We calculate the maximum atomic spin moment and distance to the site's neighbours of 7 point defects in crystals that contain silicon with LDA in CP2K and collect the values in the table below.

```
crystal,crystal structure,defect,max. spin moment of an atom (μB),mean distance to neighbours (Å)
SiSe2,Ibam,"Fe-doped, cell of 36 atoms",3.09,2.311
FeCoSi,P-3m1,"25% Ga, −1.2% biaxial strain in the (0001) plane",2.87,2.560
Si,Cmcm,"Mo-doped, cell of 36 atoms",1.70,2.403
Si3GeO8,Immm,"Sb-doped, cell of 48 atoms",0.56,2.027
TiSi5C6,P3m1,16.7% B,0.50,2.074
Zr2SiGeO8,P-4m2,"Sb-doped, cell of 24 atoms",0.42,1.967
SiGeO4,I-4,"In-doped, +2.25% biaxial strain in the (001) plane, cell of 24 atoms",0.20,2.006
```

The maximum atomic spin moment ranges from 0.20 μB for In-doped SiGeO4 to 3.09 μB for Fe-doped SiSe2. The table shows a tendency for the distance to the site's neighbours to increase with the maximum atomic spin moment. Fe-doped SiSe2 breaks the pattern relative to FeCoSi with 25% Ga. Its maximum atomic spin moment is larger (3.09 μB against 2.87 μB), and still its distance to the site's neighbours is smaller (2.311 Å against 2.560 Å).